For 9 crystals of space group I4mm, the elastic constant C11, minimum direct gap and elastic constant C13 were calculated with PBEsol, using VASP, and are collected in the following table.

| crystal | C11 (GPa) | minimum direct gap (eV) | C13 (GPa) |
|---|---|---|---|
| Sc3Al3InN7 | 429.75 | 0.3 | 136.6 |
| ZrHfN2O | 199.97 | 2.0 | 132.1 |
| HfTiN2O | 210.05 | 1.3 | 131.9 |
| LuScInN3 | 372.06 | 0.4 | 116.2 |
| LaScInN3 | 280.13 | 0.3 | 98.8 |
| CdSnO2 | 98.61 | 0.9 | 54.3 |
| ZnSnO2 | 120.30 | 1.3 | 53.6 |
| KNa2AuO2 | 73.58 | 2.3 | 35.3 |
| Ca4SbPO | 118.16 | 1.2 | 28.0 |

The mean minimum direct gap is 0.3 eV among the 3 crystals that contain indium and 1.5 eV among the others. Where the minimum direct gap is larger, the elastic constant C11 is mostly lower. Against this tendency, ZrHfN2O has a larger minimum direct gap than CdSnO2 (2.0 eV against 0.9 eV) and still a higher elastic constant C11 (199.97 GPa against 98.61 GPa).